**Table of defect formation energy and maximum atomic spin moment for zirconium vacancies**

Calculations with PBEsol in VASP 6.6.1 gave the defect formation energy and maximum atomic spin moment of 11 zirconium vacancies, which are collected in the table below.

| crystal | crystal structure | defect | defect formation energy (eV) | max. spin moment of an atom (μB) |
|---|---|---|---|---|
| ZrZnO3 | R3c | Zr vacancy, cell of 39 atoms | 15.79 | 0.31 |
| Zr4CrN5 | Immm | Zr vacancy (site 2 of 2), cell of 29 atoms | 4.08 | 2.49 |
| ZrO2 | Pca2_1 | Zr vacancy, cell of 23 atoms | 5.60 | 0.60 |
| Zr3Si3N8 | R3 | Zr vacancy, cell of 27 atoms | 11.06 | 0.39 |
| ZrHfO4 | P-4m2 | Zr vacancy, cell of 47 atoms | 16.50 | 0.51 |
| ZrV | CsCl type | Zr vacancy, cell of 31 atoms | 3.25 | 1.93 |
| Zr3HfO8 | Amm2 | Zr vacancy (site 1 of 2), cell of 23 atoms | 16.49 | 0.57 |
| Zr3TiO8 | I-42m | Zr vacancy (8-fold site), cell of 23 atoms | 16.67 | 0.47 |
| Zr3Hf2VN6 | C2 | Zr vacancy (site 1 of 3), cell of 35 atoms | 3.14 | 1.25 |
| ZrTiO4 | I-4m2 | Zr vacancy, −1% biaxial strain in the (001) plane, cell of 29 atoms | 16.37 | 0.85 |
| ZrVAl6 | P4/mmm | Zr vacancy, cell of 31 atoms | 1.93 | 1.32 |

On the whole, where the maximum atomic spin moment was larger, the defect formation energy was lower. One exception was the Zr vacancy in ZrHfO4, whose maximum atomic spin moment of 0.51 μB was larger than the 0.31 μB of the Zr vacancy in ZrZnO3, while its defect formation energy, 16.50 eV, was higher than that of the Zr vacancy in ZrZnO3, 15.79 eV.

The Zr vacancy in Zr3HfO8 and the Zr vacancy in Zr3Si3N8 formed another exception. Even though the Zr vacancy in Zr3HfO8 showed a larger maximum atomic spin moment than the Zr vacancy in Zr3Si3N8 (0.57 μB and 0.39 μB), the defect formation energy calculated for the Zr vacancy in Zr3HfO8, 16.49 eV, was higher than the 11.06 eV calculated for the Zr vacancy in Zr3Si3N8. The defect formation energy ranged from 1.93 eV for the Zr vacancy in ZrVAl6 to 16.67 eV for the Zr vacancy in Zr3TiO8.